# Calculated Young's modulus and bulk modulus for crystals of space group Pmm2

For 11 crystals of space group Pmm2, the table reports the Young's modulus and bulk modulus, computed at the SevenNet-l3i5 level in SevenNet.

```
crystal,Young's modulus (GPa),bulk modulus (GPa)
TiMoN2,277,259.74
ScInN2,236,180.47
BaSrZr2O6,188,140.69
MnFe3CoPd3,149,165.80
AlCu6Si,91,140.91
SrTi2PbO6,89,52.69
AlCu6Ge,88,135.58
AlCu6Sn,82,124.72
Al3GaSb2As2,61,56.38
AlIn5As4N2,56,58.27
InCdAg2,20,60.19
```

Crystals with a higher Young's modulus tend to have a higher bulk modulus as well, although the relation is not strict. The tendency does not hold for SrTi2PbO6 and InCdAg2. Although the Young's modulus of SrTi2PbO6 is higher (89 GPa compared with 20 GPa), its bulk modulus, 52.69 GPa, is lower than that of InCdAg2, 60.19 GPa. Values of the bulk modulus lie between 52.69 GPa, for SrTi2PbO6, and 259.74 GPa, for TiMoN2.